**Crystals of space group P4/mmm that contain tungsten: density of states near the Fermi level and Debye temperature**

For 16 crystals of space group P4/mmm that contain tungsten, the density of states near the Fermi level and Debye temperature were calculated with PBEsol, using VASP, and are given below.

```
crystal,DOS within 0.2 eV of the Fermi level (states/eV per atom),elastic Debye temperature (K)
TaAl5CuW,0.4,467.59
TaW2Mo3,0.5,400.18
WSiGe,0.2,533.11
TaWC2,0.4,567.74
CuPt2W,0.4,349.50
Al5RhW2,0.6,405.88
Ta2PtW,0.8,282.74
RhW,0.5,438.65
TiRu6W,1.2,471.71
Re3W,0.9,335.67
TaNbW2,0.6,300.53
NiW,0.9,387.85
TiTaW2,1.2,277.82
CuIr2W,0.8,374.99
Al5CuWMo,0.1,539.06
ReWO6,0.2,592.32
```

In most cases, a higher density of states near the Fermi level went with a lower Debye temperature. TiRu6W and CuPt2W went against this. With a density of states near the Fermi level of 1.2 states/eV per atom, TiRu6W exceeded CuPt2W, at 0.4 states/eV per atom, yet the Debye temperature of TiRu6W was 471.71 K and thus higher than the 349.50 K of CuPt2W. The highest Debye temperature in the table, 592.32 K, was found for ReWO6. The lowest, 277.82 K, was found for TiTaW2.